Listed here are 8 point defects in crystals that contain indium with their defect formation energy and maximum shift of a host atom, as calculated with PET-MAD-S 1.6 in UPET.

```
crystal        crystal structure                                                                  defect  defect formation energy (eV)  max. shift of a host atom (Å)
In2Te3                      Immm                              Te vacancy (site 4 of 4), cell of 29 atoms                         -1.12                           0.16
AlGaIn2Sb2As2               Pmm2                                     Al-on-In antisite, cell of 32 atoms                         -0.24                           0.14
ScInN2                      R-3m                              N vacancy (next to 6 In), cell of 31 atoms                          1.63                           0.03
Al2GaInSe6                    Pm                              Se vacancy (site 2 of 6), cell of 29 atoms                          1.82                           0.61
AlGaInSb2As                   Pm                       Sb-on-Ga antisite (site 1 of 2), cell of 24 atoms                          1.83                           0.26
In4AsP3                     Amm2                                            As vacancy, cell of 31 atoms                          2.54                           0.35
In5Sb2P3                     R3m                        P-on-In antisite (site 5 of 5), cell of 30 atoms                          2.70                           0.28
ScTaInC                   P6_3mc  Sc vacancy, +0.8% biaxial strain in the (0001) plane, cell of 31 atoms                          4.06                           0.09
```

I find the largest maximum shift of a host atom for the Se vacancy in Al2GaInSe6 and the smallest for the N vacancy in ScInN2, at 0.61 Å and 0.03 Å respectively. Knowing the defect formation energy of a crystal in this table tells little about its maximum shift of a host atom.

The defect energies are for neutral defects, with atoms exchanged with the pure elements.